We ran PET-OMAD-S calculations in UPET for 6 crystals of space group P6_3/mmc, and the table gives their basal-plane thermal expansion coefficient at 300 K and c-axis lattice thermal conductivity at 300 K.

| crystal | basal-plane thermal expansion coefficient at 300 K (×10⁻⁶/K) | c-axis lattice thermal conductivity at 300 K (W/(m K)) |
|---|---|---|
| GaAgO2 | 11.2 | 21.3 |
| AlCuO2 | 10.6 | 47.2 |
| AlAgO2 | 9.7 | 33.1 |
| Sn | 7.7 | 8.0 |
| Si | 7.6 | 85.9 |
| YCuO2 | -2.3 | 24.7 |

For these crystals, the basal-plane thermal expansion coefficient at 300 K and the c-axis lattice thermal conductivity at 300 K show no evident connection.